Computed minimum direct gaps of crystals of space group R3m that contain selenium

The table summarizes the minimum direct gaps computed for 10 crystals of space group R3m that contain selenium, using the LDA method as implemented in SIESTA. Unlike the other quantities, the mean atomic mass is fixed by the chemical formula and requires no calculation.

```
crystal     minimum direct gap (eV)  mean atomic mass (u)
Al2SeS                         2.35                    41
Sc2Te2Se                       0.97                    85
MgSnTeSe                       0.26                    87
Zn5Te4Se                       0.82                    92
Sb2TeSeS                       0.41                    96
GeBiSbSe4                      0.42                   103
Cd2TeSe                        0.18                   108
InBiSe3                        0.78                   112
InBi2SbSe6                     0.32                   113
WSe2                           1.73                   114
```

Within this table, the mean atomic mass shows no systematic dependence on the minimum direct gap. The upper end of the minimum direct gap range is occupied by Al2SeS (2.35 eV) and the lower end by Cd2TeSe (0.18 eV).